### Films with (100) faces compared by mean nearest-neighbour distance and surface energy

Values: mean nearest-neighbour distance and surface energy of 8 films with (100) faces, obtained from PET-MAD-S 1.6 calculations run in UPET.

| crystal | crystal structure | film | mean nearest-neighbour distance (Å) | surface energy (J/m²) |
|---|---|---|---|---|
| Cd3Te2S(100) | I-4m2 | 9.1 Å | 2.6526 | 0.289 |
| WMo(100) | Cmmm | 9.4 Å | 2.6354 | 3.835 |
| NbMo2(100) | Fmmm | 8.0 Å | 2.5899 | 3.116 |
| NbSiAs(100) | P4/nmm | 8.7 Å | 2.5877 | 2.030 |
| Ni4SiGe(100) | Pmn2_1 | 5.6 Å | 2.3148 | 1.953 |
| WMo3N2(100) | Imm2 | 8.4 Å | 2.0747 | 2.146 |
| Ti2N(100) | rutile | 7.4 Å | 2.0380 | 2.911 |
| RuMoN2(100) | Pnnm | 4.9 Å | 2.0232 | 0.925 |

No clear link between mean nearest-neighbour distance and surface energy appears in these values. The highest surface energy belongs to WMo(100) (3.835 J/m²), the lowest to Cd3Te2S(100) (0.289 J/m²). The mean nearest-neighbour distance hardly separates Ti2N(100) (2.0380 Å) from RuMoN2(100) (2.0232 Å), but the surface energy does: 2.911 J/m² against 0.925 J/m².